**Elastic constant C12 and Debye temperature of crystals of space group R-3m**

Listed below are 10 crystals of space group R-3m together with their elastic constant C12 and Debye temperature. These quantities were computed at the PET-OMat-S level, and UPET 0.3.1 was used for all calculations.

| crystal | C12 (GPa) | elastic Debye temperature (K) |
|---|---|---|
| TiNb3N4 | 167 | 550.2 |
| Sc2CN | 152 | 646.4 |
| Hf7CN6 | 147 | 474.2 |
| Al2Co2Cu | 110 | 427.6 |
| Y4InN5 | 90 | 534.3 |
| Co3GeSnS2 | 65 | 398.8 |
| BaCoF6 | 37 | 270.8 |
| LiScS2 | 33 | 452.5 |
| LaY | 18 | 197.5 |
| K4CuAs2 | 10 | 178.1 |

In most cases, the elastic constant C12 is higher where the Debye temperature is higher. Contrary to this tendency, LiScS2 has a higher Debye temperature than Co3GeSnS2 (452.5 K against 398.8 K), while its elastic constant C12 is lower (33 GPa against 65 GPa). When the crystals are grouped, the 4 that contain nitrogen show a mean Debye temperature of 551.3 K, while the remainder show 320.9 K.